For 14 crystals of three elements, I give the bulk modulus, density and shear modulus below. These are calculated values, obtained with PET-MAD-S 1.6+D3(BJ) as implemented in UPET 0.3.1.

```json
[
  {"crystal": "SnSiO4", "structure": "P-42_1m", "bulk modulus (GPa)": 244.06, "density (g/cm³)": 5.98, "shear modulus (GPa)": 139.7},
  {"crystal": "IrPS", "structure": "Pmn2_1", "bulk modulus (GPa)": 193.21, "density (g/cm³)": 9.10, "shear modulus (GPa)": 112.5},
  {"crystal": "Ru4Ge3Sn", "structure": "R3", "bulk modulus (GPa)": 156.09, "density (g/cm³)": 10.32, "shear modulus (GPa)": 70.9},
  {"crystal": "Ca4SeS3", "structure": "Pm-3m", "bulk modulus (GPa)": 57.79, "density (g/cm³)": 2.96, "shear modulus (GPa)": 40.1},
  {"crystal": "Hg5Se2S3", "structure": "R3m", "bulk modulus (GPa)": 52.83, "density (g/cm³)": 7.71, "shear modulus (GPa)": 12.3},
  {"crystal": "AlIn4Sb5", "structure": "R3m", "bulk modulus (GPa)": 46.15, "density (g/cm³)": 5.46, "shear modulus (GPa)": 22.1},
  {"crystal": "PtSn3S8", "structure": "P-3m1", "bulk modulus (GPa)": 42.61, "density (g/cm³)": 5.15, "shear modulus (GPa)": 26.1},
  {"crystal": "TiPtS4", "structure": "P2/m", "bulk modulus (GPa)": 39.19, "density (g/cm³)": 5.40, "shear modulus (GPa)": 24.5},
  {"crystal": "Zr4SeS7", "structure": "P3m1", "bulk modulus (GPa)": 39.09, "density (g/cm³)": 4.01, "shear modulus (GPa)": 25.3},
  {"crystal": "Ga3InS4", "structure": "P3m1", "bulk modulus (GPa)": 37.80, "density (g/cm³)": 4.17, "shear modulus (GPa)": 21.5},
  {"crystal": "In2SeS", "structure": "P-3m1", "bulk modulus (GPa)": 31.73, "density (g/cm³)": 5.09, "shear modulus (GPa)": 16.2},
  {"crystal": "Sb2Te2Se", "structure": "C2/m", "bulk modulus (GPa)": 30.66, "density (g/cm³)": 6.22, "shear modulus (GPa)": 17.8},
  {"crystal": "CdHgCl4", "structure": "C2/m", "bulk modulus (GPa)": 24.89, "density (g/cm³)": 4.99, "shear modulus (GPa)": 8.5},
  {"crystal": "HfTiI8", "structure": "P2", "bulk modulus (GPa)": 12.61, "density (g/cm³)": 5.34, "shear modulus (GPa)": 8.2}
]
```

On the whole, the bulk modulus follows the shear modulus: a higher shear modulus mostly comes with a higher bulk modulus. I note an exception in Zr4SeS7 and Hg5Se2S3. The shear modulus is 25.3 GPa for Zr4SeS7 and 12.3 GPa for Hg5Se2S3, and the bulk modulus is 39.09 GPa and 52.83 GPa, so the bulk modulus of Zr4SeS7 is lower. Averaged over the 3 crystals that contain tin, the bulk modulus is 147.59 GPa, against 51.45 GPa for the rest. The highest bulk modulus in the table belongs to SnSiO4, at 244.06 GPa, and the lowest to HfTiI8, at 12.61 GPa.